# Magnesium-doped crystals, with calculated distance to the site's neighbours and change in volume per atom

Each row holds one of 18 magnesium-doped crystals. The columns give the distance to the site's neighbours and change in volume per atom, calculated with MACE-MPA-0 in MACE 0.3.16.

| crystal | crystal structure | defect | mean distance to neighbours (Å) | change in volume (%) |
|---|---|---|---|---|
| Zn2Cd2SeS3 | R3m | Mg-doped, cell of 48 atoms | 2.4539 | -0.582 |
| ZnCd3O4 | P-43m | Mg-doped, cell of 32 atoms | 2.0008 | -0.068 |
| Zn2Cd4Se5S | P3m1 | Mg-doped, cell of 36 atoms | 2.6291 | 0.730 |
| Ge | diamond | Mg-doped, cell of 54 atoms | 2.5774 | 0.735 |
| AlRu | CsCl type | Mg-doped, cell of 32 atoms | 2.6645 | 0.777 |
| AlInP2 | P-4m2 | Mg-doped, cell of 32 atoms | 2.5232 | 0.779 |
| Li2ZrTeO6 | R3 | Mg-doped, cell of 40 atoms | 2.0555 | 0.850 |
| Al3GaAsP3 | Cm | Mg-doped, −1% biaxial strain in the (001) plane, cell of 32 atoms | 2.5053 | 0.868 |
| Ag3BrCl2 | Immm | Mg-doped, cell of 30 atoms | 2.6183 | 0.870 |
| AlGa3In2As6 | P3m1 | Mg-doped, cell of 48 atoms | 2.6025 | 1.126 |
| Si5Sn3 | P3m1 | Mg-doped, cell of 32 atoms | 2.6938 | 1.343 |
| Ba3Na2SrLi2H12 | P-4m2 | Mg-doped, cell of 40 atoms | 1.9137 | 1.355 |
| Li5PCl2 | P2/m | Mg-doped, cell of 32 atoms | 2.5607 | 1.462 |
| GaAlAs2 | P3m1 | Mg-doped, cell of 36 atoms | 2.6023 | 1.596 |
| Si5Ge2C | I-4 | Mg-doped, cell of 32 atoms | 2.6193 | 1.785 |
| Li2ZnSeO | P4/mmm | Mg-doped, cell of 40 atoms | 2.0035 | 1.987 |
| Al2SiO5 | P-1 | Mg-doped, cell of 32 atoms | 2.0640 | 2.251 |
| Ni3Pb2S2 | R-3m | Mg-doped, cell of 28 atoms | 2.3885 | 2.748 |

The distance to the site's neighbours ranges from 1.9137 Å for Mg-doped Ba3Na2SrLi2H12 to 2.6938 Å for Mg-doped Si5Sn3. In this table, the change in volume per atom does not follow the distance to the site's neighbours in any clear way. Among the crystals, 4 contain oxygen. Their mean distance to the site's neighbours is 2.0309 Å, against 2.5252 Å for the rest. Mg-doped Li2ZrTeO6 and Mg-doped Al2SiO5 agree closely in distance to the site's neighbours, with 2.0555 Å and 2.0640 Å. They differ clearly in change in volume per atom, with 0.850 % and 2.251 %.